Using r2SCAN+D3(BJ) in the unnamed plane-wave code, I worked out the gap between filled and empty levels, defect formation energy and outward shift of the neighbours for 7 point defects in crystals that contain tellurium, and these calculated values make up the table below.

```
crystal     crystal structure                                                                      defect  gap between filled and empty levels (eV)  defect formation energy (eV)  mean outward shift of neighbours (Å)
BiSb3Te6                   Cm                                  Te vacancy (site 5 of 6), cell of 29 atoms                                     0.494                           1.6                                 -0.20
Al4TeSeS2                P3m1                                   S vacancy (site 2 of 2), cell of 71 atoms                                     0.522                           4.5                                 -0.16
BiSb5Te9                   Cm                                  Te vacancy (site 6 of 9), cell of 29 atoms                                     0.367                           1.7                                 -0.15
Bi2Sb4Te9                  Cm                                  Te vacancy (site 1 of 9), cell of 29 atoms                                     0.504                           1.6                                 -0.15
Zn4CdTeSe4                R3m                                  Se vacancy (site 1 of 4), cell of 29 atoms                                     0.116                           3.5                                 -0.08
TeSe                       P2                 Se-on-Te antisite (next to 1 Se and 1 Te), cell of 24 atoms                                     0.318                           0.0                                 -0.08
ZnHg2Te3                   C2  Hg-on-Zn antisite, −2% biaxial strain in the (100) plane, cell of 24 atoms                                     0.592                           0.5                                  0.13
```

For these crystals, the outward shift of the neighbours and the gap between filled and empty levels seem to vary independently of each other. Looking at the gap between filled and empty levels, the two ends of the range are the Hg-on-Zn antisite in ZnHg2Te3 at 0.592 eV and the Se vacancy in Zn4CdTeSe4 at 0.116 eV.

All defects considered here are neutral, and the energies refer to exchanging atoms with the pure elements.